Calculated density of states near the Fermi level and maximum shift of a host atom of iron vacancies in crystals that contain nickel

I ran PBE calculations in the unnamed code for 7 iron vacancies in crystals that contain nickel. The table gives the resulting density of states near the Fermi level and maximum shift of a host atom for each of them.

| crystal | crystal structure | defect | DOS within 0.4 eV of the Fermi level (states/eV per atom) | max. shift of a host atom (Å) |
|---|---|---|---|---|
| Fe2Ni3 | R-3m | Fe vacancy, cell of 34 atoms | 1.245 | 0.047 |
| FeCoNi | P3m1 | Fe vacancy, cell of 26 atoms | 1.192 | 0.059 |
| FeNi4 | I4/m | Fe vacancy, cell of 29 atoms | 1.208 | 0.044 |
| ZnFeNiO4 | Imma | Fe vacancy, cell of 27 atoms | 0.489 | 0.327 |
| Fe2Ni | I4/mmm | Fe vacancy, cell of 26 atoms | 0.912 | 0.130 |
| FeNiB2 | Pmn2_1 | Fe vacancy, cell of 31 atoms | 0.437 | 0.169 |
| Fe3Ni2 | C2/m | Fe vacancy (next to 8 Fe and 4 Ni), cell of 29 atoms | 0.978 | 0.114 |

The maximum shift of a host atom ranges from 0.044 Å for the Fe vacancy in FeNi4 up to 0.327 Å for the Fe vacancy in ZnFeNiO4. A larger maximum shift of a host atom tends to come with a lower density of states near the Fermi level here, although the pattern is not strict. Compare the Fe vacancy in Fe2Ni3 with the Fe vacancy in FeNi4: with maximum shift of a host atom values of 0.047 Å and 0.044 Å, the maximum shift of a host atom of the Fe vacancy in Fe2Ni3 is larger. Its density of states near the Fermi level, however, is higher, at 1.245 states/eV per atom against 1.208 states/eV per atom.